This entry collects surface energy and mean nearest-neighbour distance for 11 films that contain germanium. None of the values is measured: I calculated all of them in GPAW 26.7.0 with PBE.

```
crystal,crystal structure,film,surface energy (J/m²),mean nearest-neighbour distance (Å)
Zr2SiGe(010),P2_1/m,3.9 Å,1.7,2.63
TiSiGe(001),C2/c,6.5 Å,1.7,2.58
PdIrGe(100),P4/nmm,3.9 Å,1.4,2.52
Pt4SiGe(010),C2/m,4.0 Å,1.4,2.42
Pt2Ge(10-10),P-62m,5.9 Å,1.3,2.48
ScGe(010),Cmcm,15.2 Å,1.0,2.73
Ge5Pb(110),C2/m,8.0 Å,0.6,2.59
ZrGeO4(010),P2_1/m,3.7 Å,0.6,1.83
Li2CdSiGe2(11-20),R3m,6.5 Å,0.4,2.57
KNaGeF6(110),F-43m,8.8 Å,0.3,1.98
Ge2SnTe2Se(11-20),P3m1,4.2 Å,0.2,2.73
```

The mean nearest-neighbour distance hardly differs between TiSiGe(001) (2.58 Å) and Li2CdSiGe2(11-20) (2.57 Å), yet the surface energy does: 1.7 J/m² against 0.4 J/m². Knowing the mean nearest-neighbour distance of a crystal in this table tells little about its surface energy. A mean surface energy of 1.3 J/m² for the 4 crystals that contain silicon stands against a mean of 0.8 J/m² for all others.